Listed are 10 crystals of three elements. For each, formation energy, minimum optical phonon frequency and Young's modulus were calculated with PET-OMAD-S, using UPET.

| crystal | structure | formation energy (eV/atom) | min. optical phonon at Γ (cm⁻¹) | Young's modulus (GPa) |
|---|---|---|---|---|
| K6ICl5 | Cmmm | −1.894 | 30.86 | 22.29 |
| In2Au3Sn | C2/m | −0.095 | −27.81 | 28.60 |
| ZrSn3Se8 | R-3m | −0.554 | 42.53 | 52.93 |
| RhPbBi | Ima2 | −0.123 | 56.66 | 74.08 |
| In2TeC | R-3m | 0.613 | 55.39 | 78.59 |
| MgScAg2 | Heusler | −0.295 | 84.95 | 79.20 |
| ZrPtSi | half-Heusler | −1.062 | 211.16 | 156.40 |
| Sc5GaN6 | P-6m2 | −1.667 | 125.59 | 193.06 |
| TaWMo2 | P2/m | −0.069 | 135.07 | 238.70 |
| HfSi5C6 | R3 | −0.155 | 132.13 | 302.72 |

Formation energy: maximum 0.613 eV/atom for In2TeC, minimum −1.894 eV/atom for K6ICl5. Across the listed crystals, formation energy and Young's modulus vary without a clear connection.

Where the phonon table shows a negative frequency, the frequency is imaginary, and the structure is not stable in this form.